For 8 crystals with the bcc structure, the density and lattice parameter a below were calculated with SevenNet-0 in SevenNet.

| crystal | density (g/cm³) | a (Å) |
|---|---|---|
| La | 6.254 | 4.194 |
| Ba | 3.831 | 4.919 |
| Cr | 7.425 | 2.854 |
| Rh | 12.016 | 3.052 |
| Mn | 8.273 | 2.804 |
| Ni | 8.974 | 2.790 |
| Sb | 7.462 | 3.784 |
| Nb | 8.434 | 3.320 |

Crystals with a higher density mostly have a smaller lattice parameter a. An exception: Rh has a higher density than Mn (12.016 g/cm³ against 8.273 g/cm³), and still its lattice parameter a of 3.052 Å is larger than that of Mn, 2.804 Å.

Compare Nb with Cr as well. The density of Nb is higher (8.434 g/cm³ versus 7.425 g/cm³), while its lattice parameter a is larger (3.320 Å versus 2.854 Å), which is another exception. The highest density belongs to Rh, at 12.016 g/cm³, and the lowest density to Ba, at 3.831 g/cm³.